**Volume per atom and band gap for crystals of 5 elements**

Using PBEsol as implemented in VASP, the volume per atom and band gap were calculated for 12 crystals of 5 elements. The results are shown below.

```
crystal         structure  volume per atom (Å³)  band gap (eV)
ZrSi4Ge4SnC2         Pmm2                  18.7           0.00
KLaFeBiO6           F-43m                  13.2           0.00
Hg2GeSnAsP3            P1                  24.3           0.00
VNi2Pd3Si2Ge           Pm                  13.3           0.00
V2FeCoNi6Pd6        I-42m                  12.4           0.00
Cu2Ag4AsPSe8           C2                  23.2           0.00
MgCd4HgSeS5            Cm                  25.1           0.93
Sc6Al3Ga2InN12        P-1                  10.3           1.18
Ba4Ge2TeSe4S3          Pm                  29.6           1.31
Sc2Al2GaInN6           Cm                  12.6           2.27
BaZrSnPbO6          F-43m                  14.1           3.07
BaCaHfSnO6          F-43m                  13.7           3.82
```

The volume per atom does not follow the band gap in any clear way for these crystals. The volume per atom ranges from 10.3 Å³ for Sc6Al3Ga2InN12 up to 29.6 Å³ for Ba4Ge2TeSe4S3.